**Minimum optical phonon frequency and Debye temperature in crystals with the half-Heusler structure, calculated values**

The table holds 10 crystals with the half-Heusler structure. It lists their minimum optical phonon frequency and Debye temperature. MACE 0.3.16 was used to compute these with MACE-MPA-0.

| crystal | min. optical phonon at Γ (cm⁻¹) | elastic Debye temperature (K) |
|---|---|---|
| PtRhSi | 202.1 | 343.8 |
| PtGeAs | 133.9 | 213.7 |
| NiReGe | 135.8 | 204.6 |
| TaNiSi | 189.8 | 389.9 |
| LuAuSn | 115.8 | 220.4 |
| ErAlAu | 112.6 | 169.3 |
| CdPtPb | 92.5 | 125.4 |
| VRuSi | 235.2 | 401.4 |
| LiAlGe | 257.7 | 399.9 |
| AlCoNi | 190.8 | 251.4 |

Crystals with a higher Debye temperature mostly have a higher minimum optical phonon frequency as well. This is a tendency, not a strict rule. An exception: LuAuSn has a Debye temperature of 220.4 K, above the 204.6 K of NiReGe. Its minimum optical phonon frequency, 115.8 cm⁻¹, is lower than the 135.8 cm⁻¹ of NiReGe. 3 crystals contain silicon. Their mean Debye temperature is 378.4 K. The mean for the others is 226.4 K.